Point defects in crystals that contain silicon and their calculated maximum shift of a host atom and outward shift of the neighbours

Using VASP at the PBEsol level, the maximum shift of a host atom and outward shift of the neighbours were computed for 19 point defects in crystals that contain silicon, and the table below reports them.

| crystal | crystal structure | defect | max. shift of a host atom (Å) | mean outward shift of neighbours (Å) |
|---|---|---|---|---|
| Si3H | – | Si vacancy (site 3 of 3), sheet, cell of 31 atoms | 1.164 | -0.420 |
| Si5Ge2 | R3m | Si vacancy (site 4 of 10), cell of 41 atoms | 0.990 | -0.454 |
| Si7Sn | Cm | Si vacancy (site 1 of 7), cell of 31 atoms | 0.787 | -0.315 |
| SiGe2SnO8 | Immm | O vacancy (next to 2 Ge and 1 Sn), cell of 35 atoms | 0.714 | -0.180 |
| Ga2Si2O7 | C2/m | Si-on-Ga antisite, cell of 33 atoms | 0.686 | -0.242 |
| LaNbSi2O8 | I-4m2 | Si vacancy (site 2 of 2), cell of 35 atoms | 0.551 | -0.219 |
| Si2Ge3SnN8 | Pm | N vacancy (site 2 of 8), cell of 27 atoms | 0.536 | -0.104 |
| Zn2SiO4 | I-42d | O vacancy, cell of 27 atoms | 0.342 | -0.118 |
| Si4SnC | P3m1 | Sn-on-Si antisite (next to 1 Si and 3 Sn), −1.6% biaxial strain in the (0001) plane, cell of 24 atoms | 0.339 | 0.195 |
| Ge2SiN4 | Cc | N vacancy (site 2 of 4), cell of 27 atoms | 0.270 | -0.079 |
| SiC | wurtzite | C-on-Si antisite, cell of 36 atoms | 0.215 | -0.214 |
| IrSi | P2_13 | Ir vacancy, cell of 31 atoms | 0.179 | -0.047 |
| Co3PdSi4 | R3 | Si vacancy (next to 6 Co, 1 Pd and 6 Si), cell of 31 atoms | 0.166 | -0.010 |
| SrSi2 | P4_132 | Sr vacancy, cell of 23 atoms | 0.163 | 0.056 |
| SiGeO4 | Pc | Si-on-Ge antisite, cell of 24 atoms | 0.161 | -0.122 |
| WSi2 | I4/mmm | Si vacancy, −3.6% biaxial strain in the (001) plane, cell of 26 atoms | 0.141 | -0.029 |
| Si5GeN8 | Pm | Si vacancy (site 2 of 5), cell of 27 atoms | 0.124 | 0.065 |
| Co3NiSi8 | Pm-3m | Si vacancy, cell of 23 atoms | 0.025 | 0.001 |
| Ni3Si | Cu3Au type | Si vacancy, cell of 31 atoms | 0.001 | -0.001 |

The two properties tend to move in opposite directions: where the maximum shift of a host atom is larger, the outward shift of the neighbours is usually smaller. The comparison between the Sn-on-Si antisite in Si4SnC and the Si-on-Ge antisite in SiGeO4 departs from this pattern, since the Sn-on-Si antisite in Si4SnC has the larger maximum shift of a host atom, 0.339 Å against 0.161 Å, while its outward shift of the neighbours is larger, 0.195 Å against -0.122 Å.